Calculated band gaps of crystals that contain oxygen

Calculations with PBE+U in SIESTA were carried out for 12 crystals that contain oxygen. The resulting band gaps are summarized in the table. Prior to these calculations, the structures were relaxed with PBE. No calculation is required for the mean atomic mass, which is determined by the formula.

```
crystal             band gap (eV)  mean atomic mass (u)
MgHfO3 (R3c)                 5.16                  50.2
ZrSiO4 (C2)                  5.14                  30.6
ZrSiO4 (Fmmm)                4.22                  30.6
SrHf2PbO6 (P4/mmm)           3.10                  74.8
Sr2ZrTiO6 (I4/m)             2.80                  41.0
LuYV2O8 (I-4)                2.79                  41.1
Ba2HfTiO6 (P4mm)             2.68                  59.7
Sr2TiSnO6 (P4/mcc)           2.35                  43.8
Ba2TiSnO6 (P4mm)             2.11                  53.7
SrTi2SnO6 (I-42m)            1.64                  39.8
TiTa2SnO8 (I-42m)            0.57                  54.7
GeSnO4 (Pmn2_1)              0.43                  42.6
```

No clear relation between band gap and mean atomic mass is apparent in this table.